# Computed minimum direct gap and ionisation energy for films with (010) faces

Table 1 lists the minimum direct gap and ionisation energy of 8 films with (010) faces. I calculated all values with HSE06@PBE in GPAW. The crystal structures were relaxed beforehand with PBE.

| crystal | crystal structure | film | minimum direct gap (eV) | ionisation energy (eV) |
|---|---|---|---|---|
| LiSbSe2(010) | P2_1/m | 8.6 Å | 0.964 | 5.4 |
| HfGeO4(010) | Cmmm | 6.7 Å | 3.673 | 8.8 |
| AlH3(010) | Pnnm | 11.1 Å | 4.009 | 6.9 |
| AlGaInP3(010) | Imm2 | 8.0 Å | 2.344 | 5.8 |
| GaAlP2(010) | Pmc2_1 | 20.2 Å | 2.351 | 5.9 |
| AlGaTlP3(010) | Imm2 | 4.0 Å | 2.078 | 5.7 |
| Ga2InN3(010) | Imm2 | 15.0 Å | 1.673 | 6.6 |
| AlGa2N3(010) | Imm2 | 19.1 Å | 3.335 | 6.8 |

The minimum direct gap ranges from 0.964 eV for LiSbSe2(010) to 4.009 eV for AlH3(010). The ionisation energy and the minimum direct gap broadly go together in this table. A higher ionisation energy usually comes with a larger minimum direct gap. I find a departure from this tendency in Ga2InN3(010) and AlGaInP3(010). The ionisation energy is 6.6 eV for Ga2InN3(010) and 5.8 eV for AlGaInP3(010), so it is higher for Ga2InN3(010), yet the minimum direct gap of Ga2InN3(010), 1.673 eV, is smaller than the 2.344 eV of AlGaInP3(010).